Each row of the table is one of 11 crystals with the half-Heusler structure, and the columns give the Fermi velocity, lattice parameter a and Drude plasma energy. These numbers were not measured but calculated, with PBEsol in GPAW.

```
crystal  mean Fermi velocity (×10⁵ m/s)   a (Å)  Drude plasma energy (eV)
IrMoSi                              3.8  5.8029                     4.934
InAuPd                              9.6  6.2573                     7.466
CoPtGe                              5.0  5.6006                     5.383
TaNiSi                              3.9  5.6163                     4.727
InCuAu                             11.0  6.1777                     8.236
InCdGe                              8.6  6.6248                     7.377
AlCoPt                              2.2  5.7583                     5.156
MgMnBi                              2.5  6.4861                     3.498
MgInGe                              8.2  6.5819                     6.986
ZnInGe                              9.3  6.3999                     7.851
PtIrGe                              9.7  5.7545                     7.100
```

Among these crystals, the Drude plasma energy is highest for InCuAu, where it reaches 8.236 eV. It is lowest for MgMnBi, at 3.498 eV. As a rule, crystals with a higher Drude plasma energy also have a higher Fermi velocity, though the rule does not hold in every case. One exception is given by AlCoPt and TaNiSi, with values of Drude plasma energy of 5.156 eV and 4.727 eV and values of Fermi velocity of 2.2 ×10⁵ m/s and 3.9 ×10⁵ m/s. Here the crystal with the higher Drude plasma energy, AlCoPt, has the lower Fermi velocity.